Below are the defect formation energy, maximum shift of a host atom and outward shift of the neighbours of 15 point defects in crystals that contain nitrogen. Each value comes from a PBEsol calculation carried out in VASP.

| crystal | crystal structure | defect | defect formation energy (eV) | max. shift of a host atom (Å) | mean outward shift of neighbours (Å) |
|---|---|---|---|---|---|
| AlGa3PN3 | P3m1 | Al vacancy, cell of 31 atoms | 1.119 | 0.444 | 0.15 |
| Al2Ga3InN6 | Cm | Al vacancy (site 2 of 2), cell of 35 atoms | 9.320 | 0.284 | 0.24 |
| Al5InN6 | P3m1 | Al-on-In antisite, cell of 48 atoms | -3.755 | 0.246 | -0.19 |
| GaIn2N3 | P3m1 | In-on-Ga antisite (site 2 of 2), cell of 36 atoms | 0.688 | 0.164 | 0.16 |
| YScInN3 | P3m1 | Y vacancy, cell of 23 atoms | 8.638 | 0.163 | 0.14 |
| YSc2N3 | P-3m1 | Y vacancy, cell of 23 atoms | 8.693 | 0.139 | 0.13 |
| Sn3N4 | Fd-3m | Sn vacancy (4-fold site), cell of 27 atoms | 8.065 | 0.134 | 0.13 |
| Nb3MoN4 | Pmm2 | Mo vacancy, cell of 31 atoms | 1.354 | 0.124 | 0.10 |
| Ti2CN | P4/mmm | N vacancy, cell of 31 atoms | 2.990 | 0.111 | 0.10 |
| ScAlN2 | C2/m | N vacancy (next to 4 Al and 2 Sc), cell of 31 atoms | 3.582 | 0.097 | 0.06 |
| AlGa2N3 | Cmc2_1 | N vacancy (site 1 of 3), cell of 23 atoms | 4.146 | 0.097 | -0.05 |
| Zr2HfN3 | I4/mmm | N vacancy (next to 1 Hf and 5 Zr), cell of 29 atoms | 3.507 | 0.083 | 0.05 |
| Sc2AlGaN4 | I-4 | Ga-on-Al antisite, cell of 32 atoms | 1.750 | 0.052 | 0.05 |
| Hf4Al2CN | P-3m1 | N vacancy, cell of 31 atoms | 4.936 | 0.047 | 0.04 |
| YIn3N4 | Pm-3m | N vacancy (next to 6 In), cell of 31 atoms | 1.345 | 0.036 | 0.04 |

The largest outward shift of the neighbours belongs to the Al vacancy in Al2Ga3InN6 (0.24 Å) and the smallest to the Al-on-In antisite in Al5InN6 (-0.19 Å). On the whole, the maximum shift of a host atom is larger where the outward shift of the neighbours is larger, although the rule is not strict. Not every pair fits, however. Compared with the Al-on-In antisite in Al5InN6, the N vacancy in Ti2CN has the larger outward shift of the neighbours, 0.10 Å against -0.19 Å, and still its maximum shift of a host atom of 0.111 Å is smaller than the 0.246 Å of the Al-on-In antisite in Al5InN6.

The defect energies are for neutral defects, with atoms exchanged with the pure elements.